# Table of minimum direct gap and mean nearest-neighbour distance for sheets that contain tin

Using VASP and LDA, we calculated the minimum direct gap and mean nearest-neighbour distance of 13 sheets that contain tin, and the table that follows lists them for each crystal.

<table>
<tr><th>crystal</th><th>form</th><th>minimum direct gap (eV)</th><th>mean nearest-neighbour distance (Å)</th></tr>
<tr><td>GeSnPb2S4</td><td>single layer</td><td>1.05</td><td>2.5594</td></tr>
<tr><td>CaSnI2F2</td><td>single layer</td><td>2.39</td><td>2.6469</td></tr>
<tr><td>Hf2SnSe3S3</td><td>single layer</td><td>1.01</td><td>2.5372</td></tr>
<tr><td>Sn3TeSeS4</td><td>single layer</td><td>1.20</td><td>2.6039</td></tr>
<tr><td>SnO</td><td>single layer</td><td>3.15</td><td>2.2064</td></tr>
<tr><td>SnSe2</td><td>2 layers</td><td>0.86</td><td>2.6997</td></tr>
<tr><td>Ba2GeSnSe4</td><td>single layer</td><td>0.47</td><td>2.8184</td></tr>
<tr><td>Ba2GeSnTe4</td><td>single layer</td><td>0.47</td><td>3.0118</td></tr>
<tr><td>SnS2</td><td>parallel, S over Sn</td><td>1.45</td><td>2.5601</td></tr>
<tr><td>PtSnSeS3</td><td>single layer</td><td>1.57</td><td>2.4238</td></tr>
<tr><td>Ba2GeSnS4</td><td>single layer</td><td>0.57</td><td>2.6916</td></tr>
<tr><td>Sn2SeS3</td><td>single layer</td><td>1.06</td><td>2.5767</td></tr>
<tr><td>SnBiSbTe4</td><td>2 layers</td><td>0.35</td><td>3.0484</td></tr>
</table>

- As for the mean nearest-neighbour distance, the two ends of the range are marked by SnBiSbTe4 with 3.0484 Å and by SnO with 2.2064 Å.
- If you plot the mean nearest-neighbour distance against the minimum direct gap, most points follow a falling trend, so a larger minimum direct gap usually means a smaller mean nearest-neighbour distance.
- Contrary to this tendency, CaSnI2F2 has a larger minimum direct gap than Hf2SnSe3S3 (2.39 eV against 1.01 eV), while its mean nearest-neighbour distance is larger (2.6469 Å against 2.5372 Å).